We ran PET-OMat-S calculations in UPET 0.3.1 on 18 crystals of space group Pm, and the table shows the resulting bulk modulus, mean nearest-neighbour distance, formation energy and density.

| crystal | bulk modulus (GPa) | mean nearest-neighbour distance (Å) | formation energy (eV/atom) | density (g/cm³) |
|---|---|---|---|---|
| Mg5ZnSe5S | 47 | 2.53 | -1.167 | 3.3 |
| Ni3Pt3SiGe2 | 174 | 2.38 | -0.421 | 12.5 |
| FeCo3B4 | 286 | 1.96 | -0.360 | 7.3 |
| CoPd3Si2Ge2 | 141 | 2.41 | -0.431 | 8.0 |
| TiV3Co4Si4 | 195 | 2.35 | -0.650 | 6.2 |
| Co2PdPtSi4 | 175 | 2.33 | -0.577 | 8.2 |
| Mg2BeCd2HgSe6 | 47 | 2.50 | -0.748 | 5.0 |
| CoIr | 210 | 2.55 | 0.054 | 16.1 |
| Ni3PdGe4 | 129 | 2.40 | -0.314 | 8.3 |
| Zn6Te3Se2S | 49 | 2.50 | -0.582 | 5.2 |
| AlIn3Sb3As | 42 | 2.72 | -0.130 | 5.1 |
| Ge3PbTe2SeS | 31 | 2.71 | -0.223 | 6.0 |
| Ti2IrRuSi4 | 171 | 2.42 | -0.509 | 7.3 |
| Mn5Ni4Pt3 | 127 | 2.59 | -0.167 | 11.7 |
| Ni2Ru2Si3Ge | 174 | 2.37 | -0.449 | 7.4 |
| Cd3PbSe2S2 | 42 | 2.63 | -0.560 | 5.2 |
| Ce2Br3Cl3 | 26 | 2.98 | -2.237 | 4.4 |
| Ni2PdPtSi2Ge2 | 143 | 2.37 | -0.421 | 8.9 |

- FeCo3B4 shows the highest bulk modulus in this set, 286 GPa, and Ce2Br3Cl3 the lowest, 26 GPa.
- Crystals with a higher bulk modulus mostly have a smaller mean nearest-neighbour distance, although the trend is not strict.
- The tendency does not hold for CoIr and Ni3PdGe4. Although the bulk modulus of CoIr is higher (210 GPa against 129 GPa), its mean nearest-neighbour distance is larger than that of Ni3PdGe4 (2.55 Å against 2.40 Å).
- For the 5 crystals that contain selenium, the bulk modulus averages 43 GPa, whereas the other crystals come to 153 GPa on average.